This table covers 6 crystals that contain indium. Their band gaps were calculated with PW91 using GPAW 26.7.0. Relaxed structures served as input, obtained beforehand with PBE. Only the formula is needed for the mean atomic mass, which is therefore not a result of the calculations.

\begin{tabular}{lrrr}
\hline
crystal & structure & mean atomic mass (u) & band gap (eV) \\
\hline
ScInSi2O7 & C2 & 29.8 & 3.5 \\
ScInCu2O4 & P-3m1 & 43.9 & 0.6 \\
GaInAsP & Pmn2\_1 & 72.6 & 0.3 \\
Ga3InSbAs3 & Pmm2 & 83.8 & 0.0 \\
KInIr & half-Heusler & 115.4 & 0.0 \\
NaIn & Fd-3m & 68.9 & 0.0 \\
\hline
\end{tabular}

In most cases, a crystal whose band gap is larger has a lower mean atomic mass. GaInAsP runs against this tendency: its band gap of 0.3 eV is larger than that of NaIn (0.0 eV), yet its mean atomic mass, 72.6 u, is higher than the 68.9 u of NaIn.